The table lists the gap between filled and empty levels and maximum atomic spin moment of 10 arsenic vacancies in crystals that contain arsenic, calculated with HSE06 in VASP. All structures had previously been relaxed with r2SCAN.

```json
[
  {"crystal": "Al5As2P3", "crystal structure": "I-4m2", "defect": "As vacancy, cell of 49 atoms", "gap between filled and empty levels (eV)": 0.80, "max. spin moment of an atom (μB)": 0.05},
  {"crystal": "AlAs", "crystal structure": "wurtzite", "defect": "As vacancy, cell of 47 atoms", "gap between filled and empty levels (eV)": 0.60, "max. spin moment of an atom (μB)": 0.13},
  {"crystal": "Al2AsP", "crystal structure": "P-4m2", "defect": "As vacancy, cell of 31 atoms", "gap between filled and empty levels (eV)": 0.33, "max. spin moment of an atom (μB)": 0.04},
  {"crystal": "Al3SbAs2", "crystal structure": "I-4m2", "defect": "As vacancy, cell of 29 atoms", "gap between filled and empty levels (eV)": 0.32, "max. spin moment of an atom (μB)": 0.04},
  {"crystal": "CaBe2As2", "crystal structure": "P-3m1", "defect": "As vacancy, cell of 44 atoms", "gap between filled and empty levels (eV)": 0.06, "max. spin moment of an atom (μB)": 0.07},
  {"crystal": "AlIn4As5", "crystal structure": "Cm", "defect": "As vacancy (site 3 of 5), cell of 29 atoms", "gap between filled and empty levels (eV)": 0.00, "max. spin moment of an atom (μB)": 0.07},
  {"crystal": "In5As4P", "crystal structure": "R3m", "defect": "As vacancy (site 3 of 4), cell of 29 atoms", "gap between filled and empty levels (eV)": 0.00, "max. spin moment of an atom (μB)": 0.11},
  {"crystal": "AlInAs2", "crystal structure": "R3m", "defect": "As vacancy (next to 3 Al and 1 In), cell of 27 atoms", "gap between filled and empty levels (eV)": 0.00, "max. spin moment of an atom (μB)": 0.05},
  {"crystal": "In6As5P", "crystal structure": "P3m1", "defect": "As vacancy (site 4 of 5), cell of 35 atoms", "gap between filled and empty levels (eV)": 0.00, "max. spin moment of an atom (μB)": 0.09},
  {"crystal": "Al2In4SbAs5", "crystal structure": "Cm", "defect": "As vacancy (site 4 of 5), cell of 35 atoms", "gap between filled and empty levels (eV)": 0.00, "max. spin moment of an atom (μB)": 0.05}
]
```

Knowing the maximum atomic spin moment of a crystal here says little about its gap between filled and empty levels.